# Films with (11-20) faces that contain antimony: calculated band gap and electron affinity

The band gap and electron affinity shown here for 13 films with (11-20) faces that contain antimony were not measured but calculated, with LDA as implemented in SIESTA 5.4.2. The crystal structures had been relaxed beforehand with PBE.

| crystal | crystal structure | film | band gap (eV) | electron affinity (eV) |
|---|---|---|---|---|
| AlGaSbP(11-20) | R3m | 4.1 Å | 1.65 | 3.751 |
| InAlSb2(11-20) | R3m | 4.5 Å | 1.23 | 3.833 |
| Ga2InSbAs2(11-20) | P3m1 | 4.3 Å | 1.33 | 3.879 |
| Ga3InSb4(11-20) | R3m | 4.5 Å | 1.02 | 3.931 |
| Ga3SbAsP(11-20) | P3m1 | 8.2 Å | 0.94 | 4.027 |
| Al2GaSb3(11-20) | P3m1 | 8.8 Å | 0.77 | 4.062 |
| Al3GaSb4(11-20) | R3m | 8.8 Å | 0.77 | 4.083 |
| Ga2SbAs(11-20) | R3m | 8.5 Å | 0.77 | 4.090 |
| Al3SbAs2(11-20) | P3m1 | 8.3 Å | 0.93 | 4.229 |
| AuGe2SbTe5(11-20) | P3m1 | 4.2 Å | 0.26 | 4.252 |
| GaIn2Sb2As(11-20) | P3m1 | 6.7 Å | 0.36 | 4.502 |
| Al2InSb3(11-20) | P3m1 | 6.7 Å | 0.19 | 4.720 |
| Al2InSb2As(11-20) | P3m1 | 6.6 Å | 0.28 | 4.760 |

A tendency was apparent for the electron affinity to be smaller in crystals whose band gap was larger. This did not hold for Al3SbAs2(11-20) and Al2GaSb3(11-20). The band gap of Al3SbAs2(11-20), 0.93 eV, exceeded that of Al2GaSb3(11-20), 0.77 eV, but the electron affinity of Al3SbAs2(11-20) was larger, at 4.229 eV against 4.062 eV.